The table lists 8 crystals with the bcc structure. For each one it gives the Fermi velocity, density of states near the Fermi level, mean nearest-neighbour distance and density. All values were calculated with SCAN in GPAW 26.7.0.

| crystal | mean Fermi velocity (×10⁵ m/s) | DOS within 0.2 eV of the Fermi level (states/eV per atom) | mean nearest-neighbour distance (Å) | density (g/cm³) |
|---|---|---|---|---|
| Ti | 3.0 | 2.207 | 2.8081 | 4.663 |
| Ta | 6.3 | 1.290 | 2.8392 | 17.053 |
| Tl | 12.7 | 0.452 | 3.3666 | 11.554 |
| Bi | 14.1 | 0.621 | 3.4002 | 11.468 |
| Fe | 4.0 | 0.899 | 2.4669 | 8.025 |
| Ca | 4.0 | 1.507 | 3.8197 | 1.551 |
| Pd | 5.1 | 1.206 | 2.6900 | 11.793 |
| Zr | 4.1 | 1.676 | 3.0893 | 6.674 |

Ta has the highest density in the table, at 17.053 g/cm³. Ca has the lowest, at 1.551 g/cm³. Crystals with a higher density mostly have a higher Fermi velocity as well. The rule is not strict, though. The tendency does not hold for Ta and Bi. With 17.053 g/cm³ against 11.468 g/cm³, Ta has the higher density, but with 6.3 ×10⁵ m/s against 14.1 ×10⁵ m/s, its Fermi velocity is lower.